# Computed values of maximum atomic spin moment and gap between filled and empty levels in point defects in crystals that contain platinum

Below are maximum atomic spin moment and gap between filled and empty levels for 9 point defects in crystals that contain platinum. Every value is a calculated result. The calculations used HSE06 and were run in VASP. PBE was used for an earlier relaxation of the crystal structures.

```json
[
  {"crystal": "Cs4PdPtC4", "crystal structure": "P-3m1", "defect": "Cu-doped, cell of 40 atoms", "max. spin moment of an atom (μB)": 0.0, "gap between filled and empty levels (eV)": 0.00},
  {"crystal": "PtTe2", "crystal structure": "–", "defect": "Bi-doped, sheet, cell of 36 atoms", "max. spin moment of an atom (μB)": 0.1, "gap between filled and empty levels (eV)": 0.33},
  {"crystal": "Pt4Se7S", "crystal structure": "–", "defect": "Sb-doped, sheet, cell of 24 atoms", "max. spin moment of an atom (μB)": 0.1, "gap between filled and empty levels (eV)": 0.55},
  {"crystal": "Pt4SeS7", "crystal structure": "–", "defect": "Br-doped, sheet, cell of 36 atoms", "max. spin moment of an atom (μB)": 0.1, "gap between filled and empty levels (eV)": 0.18},
  {"crystal": "TlPt2S3", "crystal structure": "P-3m1", "defect": "Cd-doped, cell of 36 atoms", "max. spin moment of an atom (μB)": 0.2, "gap between filled and empty levels (eV)": 0.39},
  {"crystal": "PtSn2Se2S4", "crystal structure": "–", "defect": "Sb-doped, sheet, cell of 27 atoms", "max. spin moment of an atom (μB)": 0.2, "gap between filled and empty levels (eV)": 0.34},
  {"crystal": "K2PtBr4", "crystal structure": "P4/mmm", "defect": "12.5% Se, +2.4% biaxial strain in the (001) plane", "max. spin moment of an atom (μB)": 0.4, "gap between filled and empty levels (eV)": 1.35},
  {"crystal": "K2PtCl4", "crystal structure": "P4/mmm", "defect": "Se-doped, cell of 28 atoms", "max. spin moment of an atom (μB)": 0.4, "gap between filled and empty levels (eV)": 1.48},
  {"crystal": "Ba4Ti2PtO10", "crystal structure": "Cmce", "defect": "Li interstitial, cell of 35 atoms", "max. spin moment of an atom (μB)": 0.6, "gap between filled and empty levels (eV)": 2.10}
]
```

Crystals with a larger gap between filled and empty levels mostly have a larger maximum atomic spin moment as well. Compare Sb-doped Pt4Se7S with Sb-doped PtSn2Se2S4. The gap between filled and empty levels is 0.55 eV for Sb-doped Pt4Se7S and 0.34 eV for Sb-doped PtSn2Se2S4, so it is larger for Sb-doped Pt4Se7S. The maximum atomic spin moment is 0.1 μB for Sb-doped Pt4Se7S and 0.2 μB for Sb-doped PtSn2Se2S4, which is smaller for Sb-doped Pt4Se7S. Consider the 4 crystals that contain sulfur. Their gap between filled and empty levels averages 0.36 eV. The remaining crystals average 1.05 eV.